For 10 crystals of three elements, the formation energy and mean nearest-neighbour distance were calculated with PBE using VASP 6.6.1. The values are given below.

```
crystal           formation energy (eV/atom)  mean nearest-neighbour distance (Å)
Si3Ge5Pb2 (R3m)                         0.21                                2.514
Co4Si3Ge (R3)                          -0.49                                2.332
Hg4Te3S (Cmmm)                          0.15                                2.883
AlCo2Bi (P2_1)                          0.14                                2.482
InAg3O2 (R-3m)                         -0.23                                2.138
HgGeO3 (R32)                           -0.91                                2.016
MnCuHg2 (P4/mmm)                        0.25                                2.827
Ru3Te5Se (Cm)                          -0.21                                2.602
Nb6BiSb (Pm-3)                         -0.13                                2.720
PtRhPb4 (I422)                         -0.10                                2.975
```

On the whole, formation energy increases along with mean nearest-neighbour distance: where the mean nearest-neighbour distance is larger, the formation energy is usually higher too. A counterexample is given by PtRhPb4 and Si3Ge5Pb2. Although PtRhPb4 has the larger mean nearest-neighbour distance (2.975 Å against 2.514 Å), a lower formation energy is obtained for it (-0.10 eV/atom against 0.21 eV/atom). The largest mean nearest-neighbour distance in the table is found for PtRhPb4 (2.975 Å), and the smallest mean nearest-neighbour distance for HgGeO3 (2.016 Å).